Calculated values of maximum shift of a host atom, outward shift of the neighbours and defect formation energy, barium vacancies

Values of maximum shift of a host atom, outward shift of the neighbours and defect formation energy were calculated for 8 barium vacancies using SevenNet-0 in SevenNet and are tabulated here.

```
crystal,crystal structure,defect,max. shift of a host atom (Å),mean outward shift of neighbours (Å),defect formation energy (eV)
BaAgAs,P6_3/mmc,"Ba vacancy, cell of 23 atoms",0.1,0.0,3.129
Ba3HfTi2O9,Cm,"Ba vacancy (site 1 of 3), cell of 29 atoms",0.3,0.0,8.115
BaTiO3,P4mm,"Ba vacancy, cell of 29 atoms",0.1,0.1,8.140
Ba2ZrTiO6,Fm-3m,"Ba vacancy, cell of 29 atoms",0.1,0.1,8.185
Ba3HfPb2O9,P4/mmm,"Ba vacancy (site 1 of 2), cell of 29 atoms",0.2,0.1,8.181
BaZrO3,cubic perovskite,"Ba vacancy, cell of 39 atoms",0.1,0.1,7.649
BaCuF4,Cmc2_1,"Ba vacancy, cell of 23 atoms",0.4,0.2,9.603
BaF2,fluorite,"Ba vacancy, cell of 23 atoms",0.3,0.3,0.721
```

Across the table, the Ba vacancy in BaCuF4 is at the top end of the defect formation energy range with 9.603 eV, and the Ba vacancy in BaF2 is at the bottom end with 0.721 eV. Knowing the maximum shift of a host atom of a crystal here says little about its defect formation energy. A mean defect formation energy of 8.054 eV is found for the 5 crystals that contain oxygen. The other crystals average 4.484 eV.

The defects are neutral, and their energies are for atoms exchanged with the pure elements.